Computed band gaps for a set of crystals that contain phosphorus

Table 1 gives calculated values of band gaps for 8 crystals that contain phosphorus. The calculations used WC+SOC and were run in GPAW 26.7.0. All calculations start from structures that had been relaxed with PBE. The mean atomic mass is not a calculated result. It follows directly from the chemical formula.

| crystal | structure | mean atomic mass (u) | band gap (eV) |
|---|---|---|---|
| Al2AsP | P3m1 | 40 | 1.52 |
| GaP | zinc blende | 50 | 1.50 |
| Ga2InP3 | P6_3mc | 58 | 0.69 |
| Ga2AsP | R3m | 61 | 0.58 |
| Ga2AsP | P3m1 | 61 | 0.56 |
| LaZnPO | P4/nmm | 63 | 0.52 |
| Ga3SbAsP | Imm2 | 73 | 0.00 |
| In2AsP | P3m1 | 84 | 0.00 |

In the series Al2AsP 1.52 eV, Ga2AsP (P3m1) 0.56 eV, In2AsP 0.00 eV, one element moves down a group while the rest stays fixed. The band gap falls at every step. The data show a tendency for the band gap and the mean atomic mass to move in opposite directions. A crystal with a larger band gap mostly has a lower mean atomic mass.